# Distance to the site's neighbours, change in volume per atom and gap between filled and empty levels of selenium-doped crystals that contain sulfur

We calculate the distance to the site's neighbours, change in volume per atom and gap between filled and empty levels of 10 selenium-doped crystals that contain sulfur with PBEsol, using VASP, and collect the results in the table below.

```
crystal   crystal structure                      defect  mean distance to neighbours (Å)  change in volume (%)  gap between filled and empty levels (eV)
Sb4AsPS4                 Cm  Se-doped, cell of 30 atoms                             2.75                   0.8                                     0.000
Al2CdS4              spinel  Se-doped, cell of 28 atoms                             2.53                   1.0                                     2.257
CuInS2                I-42d  Se-doped, cell of 32 atoms                             2.50                   0.9                                     0.016
CuSbS2                 Pnma  Se-doped, cell of 32 atoms                             2.49                   0.9                                     0.581
MgZn2S3                P3m1  Se-doped, cell of 48 atoms                             2.46                   0.6                                     2.191
ZnGaPS                  R3m  Se-doped, cell of 28 atoms                             2.45                   1.0                                     1.747
ZnGeCS           I2_12_12_1  Se-doped, cell of 32 atoms                             2.44                   1.0                                     0.411
PdS                  P4_2/m  Se-doped, cell of 32 atoms                             2.41                   1.0                                     0.000
ZnS                  P6_3mc  Se-doped, cell of 32 atoms                             2.41                   0.8                                     2.023
Ag3PS4               Pmn2_1  Se-doped, cell of 32 atoms                             2.22                   0.1                                     0.983
```

The 4 crystals that contain zinc have a mean gap between filled and empty levels of 1.593 eV, the others one of 0.639 eV. Sorting by change in volume per atom does not bring the gap between filled and empty levels values into any clear order.